### Formation energy, lattice parameter c, density and density of states near the Fermi level for a set of crystals of space group I4mm that contain carbon

The table lists 8 crystals of space group I4mm that contain carbon. For each one it gives the formation energy, lattice parameter c, density and density of states near the Fermi level. All values were calculated with LDA in VASP 6.6.1.

```
crystal   formation energy (eV/atom)  c (Å)  density (g/cm³)  DOS within 0.2 eV of the Fermi level (states/eV per atom)
HfTaNbC3                     -0.7874  13.41           12.082                                                      0.307
TaNbMoC3                     -0.4085  13.20           10.603                                                      0.381
TaNbCrC3                     -0.3207  12.92            9.861                                                      0.548
TaNbVC3                      -0.5595  13.02            9.763                                                      0.420
TiTaNbC3                     -0.7785  13.12            9.420                                                      0.323
HfTi2C2N                     -1.3379  12.98            8.344                                                      0.260
Ti2NbC2N                     -1.2474  12.88            6.304                                                      0.344
Ti2VC2N                      -1.2104  12.59            5.604                                                      0.420
```

At the top for lattice parameter c stands HfTaNbC3, with 13.41 Å. At the bottom stands Ti2VC2N, with 12.59 Å. There is a clear trend. A higher density tends to come with a larger lattice parameter c. A few crystals may break it. TaNbCrC3 and TiTaNbC3 go against the trend. The density is 9.861 g/cm³ for TaNbCrC3 and 9.420 g/cm³ for TiTaNbC3. But the lattice parameter c is 12.92 Å for TaNbCrC3 and 13.12 Å for TiTaNbC3, so it is smaller for TaNbCrC3. 5 crystals in the table contain tantalum. Their mean lattice parameter c is 13.13 Å. For the rest, it is 12.82 Å.